Unnamed-code calculations with rVV10 give the density of states near the Fermi level, maximum atomic spin moment and change in volume per atom listed here for 7 point defects in crystals that contain selenium.

```json
[
  {"crystal": "Pt5Se8S2", "crystal structure": "Cm", "defect": "Cr-doped, cell of 30 atoms", "DOS within 0.4 eV of the Fermi level (states/eV per atom)": 0.2, "max. spin moment of an atom (μB)": 2.56, "change in volume (%)": -0.3},
  {"crystal": "TiSe2", "crystal structure": "CdI2 type", "defect": "Mo-doped, cell of 27 atoms", "DOS within 0.4 eV of the Fermi level (states/eV per atom)": 0.4, "max. spin moment of an atom (μB)": 0.86, "change in volume (%)": -0.6},
  {"crystal": "NbWSe4", "crystal structure": "P-6m2", "defect": "Cr-doped, cell of 24 atoms", "DOS within 0.4 eV of the Fermi level (states/eV per atom)": 0.3, "max. spin moment of an atom (μB)": 1.87, "change in volume (%)": -1.1},
  {"crystal": "PtSe2", "crystal structure": "CdI2 type", "defect": "Re-doped, cell of 27 atoms", "DOS within 0.4 eV of the Fermi level (states/eV per atom)": 0.4, "max. spin moment of an atom (μB)": 1.53, "change in volume (%)": 0.7},
  {"crystal": "VSe2", "crystal structure": "CdI2 type", "defect": "Br-doped, cell of 27 atoms", "DOS within 0.4 eV of the Fermi level (states/eV per atom)": 0.7, "max. spin moment of an atom (μB)": 0.75, "change in volume (%)": 0.2},
  {"crystal": "V2Mo2Te7Se", "crystal structure": "P3m1", "defect": "16.7% Fe", "DOS within 0.4 eV of the Fermi level (states/eV per atom)": 0.5, "max. spin moment of an atom (μB)": 1.46, "change in volume (%)": -0.5},
  {"crystal": "TaSe2", "crystal structure": "P6_3/mmc", "defect": "6.25% V", "DOS within 0.4 eV of the Fermi level (states/eV per atom)": 0.5, "max. spin moment of an atom (μB)": 1.42, "change in volume (%)": -0.3}
]
```

Crystals with a higher density of states near the Fermi level mostly have a smaller maximum atomic spin moment. The trend fails for V2Mo2Te7Se with 16.7% Fe against Mo-doped TiSe2. Density of states near the Fermi level: 0.5 states/eV per atom and 0.4 states/eV per atom. Maximum atomic spin moment: 1.46 μB and 0.86 μB. So V2Mo2Te7Se with 16.7% Fe has the higher density of states near the Fermi level, yet its maximum atomic spin moment is larger.